Listed below are 14 carbon vacancies. Their outward shift of the neighbours and maximum gap near the Fermi level were calculated in tblite with GFN1-xTB.

| crystal | crystal structure | defect | mean outward shift of neighbours (Å) | max. gap near the Fermi level (eV) |
|---|---|---|---|---|
| C | diamond | C vacancy, cell of 53 atoms | 0.075 | 4.929 |
| GeC7 | P-43m | C vacancy (next to 3 C and 1 Ge), cell of 31 atoms | -0.079 | 2.379 |
| Si3Ge2C5 | R3m | C vacancy (site 2 of 5), cell of 39 atoms | 0.251 | 0.820 |
| ZrSi5C6 | R3 | C vacancy (site 4 of 4), cell of 23 atoms | 0.006 | 0.717 |
| Si3C5 | P-43m | C vacancy (next to 1 C), cell of 31 atoms | 0.073 | 0.709 |
| TiSi4C5 | R3m | C vacancy (site 5 of 5), cell of 39 atoms | -0.062 | 0.658 |
| Si4SnC5 | Cm | C vacancy (site 3 of 5), cell of 29 atoms | -0.241 | 0.561 |
| Si2GeSnC4 | Pm | C vacancy (next to 1 Ge, 1 Si and 2 Sn), cell of 31 atoms | -0.152 | 0.519 |
| Si5SnC6 | P3m1 | C vacancy (site 1 of 6), cell of 47 atoms | -0.165 | 0.481 |
| SiC4 | R3m | C vacancy (site 4 of 8), cell of 39 atoms | 0.154 | 0.469 |
| Si2GeC3 | P3m1 | C vacancy (next to 3 Ge and 1 Si), cell of 23 atoms | -0.050 | 0.404 |
| Si4PbC5 | R3m | C vacancy (site 2 of 5), cell of 29 atoms | -0.043 | 0.346 |
| Si7SnC8 | Cm | C vacancy (site 8 of 8), cell of 31 atoms | -0.083 | 0.279 |
| SiC | P3m1 | C vacancy (site 2 of 3), cell of 23 atoms | 0.156 | 0.231 |

Outward shift of the neighbours and maximum gap near the Fermi level show no clear relation in this table. The largest maximum gap near the Fermi level belongs to the C vacancy in C at 4.929 eV, the smallest maximum gap near the Fermi level to the C vacancy in SiC at 0.231 eV.